Computed elastic constant C13, maximum zone-centre phonon frequency without LO shift and shear modulus of crystals of space group P4/mmm

The following table covers 7 crystals of space group P4/mmm and gives their elastic constant C13, maximum zone-centre phonon frequency without LO shift and shear modulus as calculated with EAM in LAMMPS.

| crystal | C13 (GPa) | max. phonon at Γ, no LO shift (cm⁻¹) | shear modulus (GPa) |
|---|---|---|---|
| Fe4CoNi5 | 129.86 | 305.3 | 58.1 |
| MgZr2Ti | 87.32 | 289.3 | 32.8 |
| Ni9PdPt2 | 171.03 | 285.9 | 68.5 |
| FeNi2Pd | 127.07 | 269.1 | 52.3 |
| CoCu2Ag | 107.79 | 255.2 | 38.1 |
| TiFePd6 | 152.27 | 255.0 | 43.3 |
| Fe6Pd5Pt | 161.71 | 242.3 | 55.9 |

At 171.03 GPa, the elastic constant C13 of Ni9PdPt2 is the highest in the set. MgZr2Ti has the lowest, 87.32 GPa. The shear modulus and the elastic constant C13 mostly increase together across the table. One exception is Fe4CoNi5 compared with TiFePd6. Its shear modulus is higher (58.1 GPa against 43.3 GPa), while its elastic constant C13 is lower (129.86 GPa against 152.27 GPa). For the 4 crystals that contain palladium, the elastic constant C13 averages 153.02 GPa. The rest average 108.32 GPa.